In this exercise we examine 15 crystals of space group Ama2. The table reports their formation energy and volume per atom, each calculated with PET-MAD-S 1.6 as implemented in UPET.

\begin{tabular}{lrr}
\hline
crystal & formation energy (eV/atom) & volume per atom (Å³) \\
\hline
W3Mo & 0.1139 & 16.086 \\
LiTaGaP3 & -0.3487 & 16.492 \\
NbW3 & 0.0738 & 16.680 \\
Zr2TaAu & -0.2353 & 19.704 \\
ZnCu2PbS4 & -0.4488 & 20.475 \\
ZnGa2S4 & -0.9079 & 21.017 \\
SiGe & 0.0046 & 21.398 \\
ZnCu2GeSe4 & -0.4366 & 21.843 \\
Mg2AlAgS4 & -1.2765 & 22.029 \\
Ga2CdS4 & -0.8237 & 22.969 \\
CuAg2AsSe4 & -0.0688 & 23.754 \\
GaInCdS4 & -0.8256 & 24.797 \\
SnPb2S4 & -0.5953 & 26.967 \\
Sr2SnS4 & -1.6651 & 27.223 \\
Ba2SnS4 & -1.7248 & 30.778 \\
\hline
\end{tabular}

The volume per atom ranges from 16.086 Å³ for W3Mo to 30.778 Å³ for Ba2SnS4. In most cases, the crystals whose volume per atom is larger are those whose formation energy is lower. One exception is CuAg2AsSe4. Its volume per atom of 23.754 Å³ exceeds the 21.017 Å³ of ZnGa2S4, while its formation energy, at -0.0688 eV/atom, is higher than that of ZnGa2S4, at -0.9079 eV/atom. The tendency also fails for SnPb2S4 compared with Mg2AlAgS4. The volume per atom of SnPb2S4 is larger, 26.967 Å³ as opposed to 22.029 Å³, yet SnPb2S4 has the higher formation energy, -0.5953 eV/atom as against -1.2765 eV/atom. If we separate the 3 crystals that contain tin from the rest, we find a mean volume per atom of 28.323 Å³ for them and of 20.604 Å³ for the others. For ZnGa2S4 and SiGe, the volumes per atom are nearly equal (21.017 Å³, 21.398 Å³), whereas the formation energies, -0.9079 eV/atom and 0.0046 eV/atom, differ markedly.